Crystals with the cubic Laves structure: minimum optical phonon frequency and volume per atom

Listed below are the minimum optical phonon frequency and volume per atom of 13 crystals with the cubic Laves structure. All values were obtained from calculations with PBEsol in VASP.

```
crystal	min. optical phonon at Γ (cm⁻¹)	volume per atom (Å³)
ScNi2	111	13.18
LaIr2	57	18.58
HfZn2	91	15.75
Li2Mg	84	19.58
CsBi2	49	37.31
NaZn2	105	17.95
CaNi2	154	14.73
LuRh2	54	16.70
NbZn2	105	14.46
HfHg2	-64	20.88
Mg2Hf	60	20.99
ScAu2	-53	18.88
CaPt2	71	18.31
```

As a rule, the crystals with the larger volume per atom are those with the lower minimum optical phonon frequency. An exception is found in Li2Mg and LuRh2: Li2Mg has the larger volume per atom of the two (19.58 Å³ against 16.70 Å³), yet its minimum optical phonon frequency is higher than that of LuRh2 (84 cm⁻¹ against 54 cm⁻¹). Of the crystals listed, CsBi2 has the largest volume per atom, at 37.31 Å³, and ScNi2 the smallest, at 13.18 Å³.

In the table of phonon frequencies, imaginary frequencies are listed as negative numbers. Where they are present, the structure is taken to be unstable in the given form.